### Computed values for crystals that contain tin: formation energy, density and mean nearest-neighbour distance

Calculations with r2SCAN in VASP gave the formation energy, density and mean nearest-neighbour distance of 6 crystals that contain tin. The table below shows the results. The column for mean atomic mass is taken from the formula of each crystal. It is not a calculated result.

\begin{tabular}{lrrrr}
\hline
crystal & formation energy (eV/atom) & mean atomic mass (u) & density (g/cm³) & mean nearest-neighbour distance (Å) \\
\hline
AgAuSn8 (P2/c) & 0.086 & 125 & 8.12 & 2.9002 \\
Ge5Sn3 (R3) & 0.206 & 90 & 5.98 & 2.5688 \\
WSnSeS3 (Ima2) & -0.459 & 80 & 5.49 & 2.4431 \\
Ni2Sn (P6\_3/mmc) & -0.113 & 79 & 9.59 & 2.5071 \\
Sr2SnO4 (I4/mmm) & -2.670 & 51 & 5.69 & 2.1496 \\
CoSnO3 (R-3) & -1.554 & 45 & 6.59 & 2.0423 \\
\hline
\end{tabular}

- The formation energy ranges from −2.670 eV/atom for Sr2SnO4 to 0.206 eV/atom for Ge5Sn3.
- Crystals with a higher formation energy mostly have a larger mean nearest-neighbour distance as well.
- The tendency does not hold for Ge5Sn3 and AgAuSn8. The formation energy of Ge5Sn3 is higher: 0.206 eV/atom against 0.086 eV/atom. But its mean nearest-neighbour distance is smaller: 2.5688 Å against 2.9002 Å.